### Volume per atom, Poisson's ratio, elastic constant C44 and Debye temperature for a set of crystals of space group I4/mmm

Using VASP with PBEsol, volume per atom, Poisson's ratio, elastic constant C44 and Debye temperature were computed for 8 crystals of space group I4/mmm, and these values make up the table below.

```
crystal,volume per atom (Å³),Poisson's ratio,C44 (GPa),elastic Debye temperature (K)
NbSi2,14.47,0.1971,187.98,665
YSc2N3,12.32,0.1959,146.19,771
Ti2RuMo2,14.82,0.2859,91.72,482
LuPd2Si2,16.25,0.3418,65.60,317
ScNi2Ge2,14.66,0.3565,53.15,341
SrCu2Ge2,18.01,0.2669,44.15,330
Ca2As,26.39,0.1841,29.69,349
PdBi2,24.09,0.3650,16.80,149
```

Reading down the column, PdBi2 has the highest Poisson's ratio, 0.3650, and Ca2As the lowest, 0.1841. Next, set Poisson's ratio against Debye temperature. On the whole, the crystals with a higher Poisson's ratio are those with a lower Debye temperature. Against the tendency, NbSi2 combines a higher Poisson's ratio than Ca2As (0.1971 against 0.1841) with a Debye temperature that is higher (665 K against 349 K).